## Table of films with (100) faces with their work function and density of states near the Fermi level

For 9 films with (100) faces, the table gives the work function and density of states near the Fermi level that PBE calculations in VASP 6.6.1 yield. We use crystal structures that PBEsol relaxed beforehand.

\begin{tabular}{lrrrr}
\hline
crystal & crystal structure & film & work function (eV) & DOS within 0.2 eV of the Fermi level (states/eV per atom) \\
\hline
Si3Ge2C(100) & I-4m2 & 9.1 Å & 4.7 & 0.3 \\
Pt2SiGe(100) & Pmn2\_1 & 3.6 Å & 4.9 & 0.5 \\
Co2NiSi6(100) & I4/mmm & 5.6 Å & 4.9 & 0.5 \\
AlW2MoSi5(100) & – & 12 Å, Al at the surface & 4.6 & 0.6 \\
ZrMoTe8(100) & P422 & 19.4 Å & 4.8 & 0.6 \\
TaNbN2(100) & Imm2 & 5.9 Å & 4.2 & 0.6 \\
TiSi(100) & Cmmm & 9.0 Å & 3.9 & 0.8 \\
CoCu2(100) & C2/m & 18.4 Å & 4.9 & 0.9 \\
RhIr3(100) & I4/mmm & 7.6 Å & 5.5 & 1.6 \\
\hline
\end{tabular}

In this table, the density of states near the Fermi level and the work function show no clear relation.